The table lists density, band gap and volume per atom for 6 crystals of space group P3m1. All values were calculated with PBEsol in VASP 6.6.1. Band gaps from PBEsol are usually underestimated relative to measurement.

```
crystal   density (g/cm³)  band gap (eV)  volume per atom (Å³)
TiGe3O8              2.51            3.2                21.720
TaC                 11.67            0.0                13.731
TaNb3Ni8            10.31            0.0                12.472
Zn7CdO8              5.87            0.2                12.341
Al3BN4               3.27            4.3                 9.373
Si5C7                3.34            0.0                 9.306
```

A tendency is seen: as the band gap rises, the density mostly falls. The trend is not followed by Zn7CdO8 and Si5C7. The band gap of Zn7CdO8 is larger (0.2 eV, against 0.0 eV for Si5C7), while the density of Zn7CdO8, at 5.87 g/cm³, is higher than the 3.34 g/cm³ of Si5C7.